Computed values for crystals of space group R3 that contain oxygen: net spin moment per atom and band gap

The table below lists the net spin moment per atom and band gap of 8 crystals of space group R3 that contain oxygen, all calculated with r2SCAN+rVV10 in VASP 6.6.1. The structures used here are not relaxed with the present method but had been relaxed earlier with PBE.

| crystal | net moment per atom (μB) | band gap (eV) |
|---|---|---|
| LaYCr2O6 | 0.0 | 2.42 |
| AlFe3O6 | 0.5 | 1.41 |
| Hf2FeCuO6 | 0.5 | 0.24 |
| GaFe3O6 | 0.5 | 1.46 |
| Zr2FeCuO6 | 0.5 | 0.27 |
| InFe3O6 | 0.5 | 1.45 |
| Mn2CoSnO6 | 1.1 | 0.00 |
| Mn2FeSnO6 | 1.3 | 0.00 |

On the whole, the net spin moment per atom is smaller where the band gap is larger. This is a tendency, not a strict law. Consider the series AlFe3O6 1.41 eV, GaFe3O6 1.46 eV, InFe3O6 1.45 eV. One element is replaced by the next one down its group, but the band gap does not change in one direction throughout.